# Results for crystals of three elements: maximum atomic spin moments

We calculated the maximum atomic spin moments of 14 crystals of three elements with WC, running Quantum ESPRESSO, and the values are set out in the table below. All structures used here had first been relaxed with PBEsol. The mean atomic mass was not a result of the calculations. It followed directly from the formula.

| crystal | structure | max. spin moment of an atom (μB) | mean atomic mass (u) |
|---|---|---|---|
| Mn2NiPd | I4/mmm | 3.641 | 69 |
| NaFeF3 | Cmcm | 3.392 | 27 |
| MgCo4O8 | R3m | 2.527 | 30 |
| FeCo2Ni | P-6m2 | 2.281 | 58 |
| FeCo2B | Pnma | 2.240 | 46 |
| CoCu3Pt2 | P3m1 | 1.840 | 107 |
| Co2NiIr | P-6m2 | 1.839 | 92 |
| YVO3 | Imma | 1.411 | 38 |
| Co2PdB | Pnma | 1.266 | 59 |
| FeCoB2 | Pmc2_1 | 0.987 | 34 |
| Ni2PdPt | C2/m | 0.827 | 105 |
| Co5Si3Ge2 | P2/m | 0.432 | 52 |
| TiNbO4 | P-4m2 | 0.358 | 34 |
| Zn5CuO6 | P3m1 | 0.018 | 41 |

The largest maximum atomic spin moment in the table was that of Mn2NiPd, 3.641 μB, and the smallest was that of Zn5CuO6, 0.018 μB. Between the maximum atomic spin moment and the mean atomic mass, no clear relation could be made out for these crystals.